Computed bulk modulus, shear modulus and Poisson's ratio: crystals of 5 elements

HSE06 calculations in VASP give the bulk modulus, shear modulus and Poisson's ratio shown below for 6 crystals of 5 elements.

| crystal | bulk modulus (GPa) | shear modulus (GPa) | Poisson's ratio |
|---|---|---|---|
| CaMgInAgSe4 (I-4) | 42.40 | 11 | 0.383 |
| AlCdAgHgTe4 (I-4) | 42.32 | 16 | 0.329 |
| Mg2Ge2SbAs2P (C2) | 58.76 | 28 | 0.292 |
| GaInCdSiAs4 (I-4) | 66.93 | 37 | 0.265 |
| ZrSiGeSnO8 (I-4m2) | 211.25 | 93 | 0.308 |
| ZrHfSiGeO8 (I-4m2) | 226.61 | 103 | 0.303 |

Of all entries, ZrHfSiGeO8 has the highest bulk modulus, at 226.61 GPa, and AlCdAgHgTe4 the lowest, at 42.32 GPa. Crystals whose shear modulus is higher tend to have a higher bulk modulus as well. Compared with CaMgInAgSe4, AlCdAgHgTe4 has a higher shear modulus (16 GPa, 11 GPa) and still a lower bulk modulus (42.32 GPa, 42.40 GPa). Averaged over the 3 crystals that contain silicon, the bulk modulus is 168.26 GPa. For the rest it is 47.83 GPa.

These calculations say nothing about whether all of the crystals can be made. Some are known only on paper.